**Computed values for films that contain germanium: electron affinity and ionisation energy**

The following table gives calculated values for 9 films that contain germanium: the electron affinity and ionisation energy, obtained with rSCAN in VASP 6.6.1. Before these calculations, the structures had been relaxed with r2SCAN.

```
crystal            crystal structure    film  electron affinity (eV)  ionisation energy (eV)
TiGeO4(100)                  P-42_1m   9.1 Å                    5.85                    8.32
GeO2(001)                   P4_12_12  10.8 Å                    5.68                    8.40
Si2GeN4(010)                  P2_1/m   7.4 Å                    4.76                    6.08
LaTaSiGeO8(100)                I-4m2  10.4 Å                    4.21                    7.22
Sc2GeTe4(100)                  I-4m2   8.7 Å                    4.20                    4.91
Mg2Ge(110)              antifluorite   6.7 Å                    4.17                    4.20
ZnCu2GeSe2S2(110)             Pmn2_1  10.0 Å                    3.85                    5.11
Sc2Ge2Te4Se(010)                  Cm  11.5 Å                    3.84                    5.16
SiGeO4(110)                   C222_1  14.9 Å                    3.77                    8.67
```

Of the crystals in the table, TiGeO4(100) has the largest electron affinity (5.85 eV) and SiGeO4(110) has the smallest electron affinity (3.77 eV). In this table, the ionisation energy and the electron affinity show no clear relation to each other. Averaged over the 4 crystals that contain oxygen, the electron affinity comes to 4.88 eV, compared with 4.16 eV for the rest.